Crystals of space group P4mm, calculated minimum direct gaps

The table below lists the minimum direct gaps of 10 crystals of space group P4mm, calculated with PBE+D3(BJ) in Quantum ESPRESSO. The mean atomic mass is listed for reference and follows from the formula, not from any calculation.

```
crystal     mean atomic mass (u)  minimum direct gap (eV)
CdPb3O4                    99.75                     1.61
Sb2IBrO2                   80.39                     1.65
Ba2SnPbCl8                 73.68                     3.08
Ba2SnPbF8                  62.71                     3.45
ZnCdSn2O4                  59.90                     1.35
LiSbBr2F2                  54.42                     1.46
CaZnSn2O4                  50.86                     1.78
MgZnSn2O4                  48.89                     1.54
LiSbO2                     40.17                     1.58
MgGeO2                     32.23                     2.07
```

Sorting by the minimum direct gap does not put the mean atomic mass in any recognisable order here. The minimum direct gap ranges from 1.35 eV for ZnCdSn2O4 to 3.45 eV for Ba2SnPbF8.